## Crystals of space group Cmmm that contain oxygen: calculated lattice parameter b, lattice parameter a, density and band gap

The lattice parameter b, lattice parameter a, density and band gap of 7 crystals of space group Cmmm that contain oxygen are listed below. They were computed with VASP, using RPBE.

| crystal | b (Å) | a (Å) | density (g/cm³) | band gap (eV) |
|---|---|---|---|---|
| TiSnO4 | 6.79 | 6.765 | 5.3 | 1.57 |
| GeSnO4 | 6.71 | 6.588 | 6.2 | 0.48 |
| TiWO4 | 6.98 | 6.724 | 7.2 | 0.00 |
| VWO4 | 6.91 | 6.683 | 7.4 | 0.00 |
| BaSrHf2O6 | 8.40 | 8.364 | 7.6 | 3.65 |
| WMoO4 | 7.09 | 7.056 | 8.3 | 0.00 |
| HfWO4 | 7.04 | 6.858 | 9.5 | 0.00 |

Crystals with a larger lattice parameter b mostly have a larger lattice parameter a as well. There are exceptions. The tendency fails for TiWO4 and TiSnO4. Of the two, TiWO4 has the larger lattice parameter b, with 6.98 Å against 6.79 Å. But the lattice parameter a of TiWO4 is smaller: 6.724 Å against 6.765 Å. The lattice parameter a of BaSrHf2O6 is 8.364 Å, the largest in the table. The lattice parameter a of GeSnO4 is 6.588 Å, the smallest. Band gaps calculated with RPBE are usually smaller than measured ones.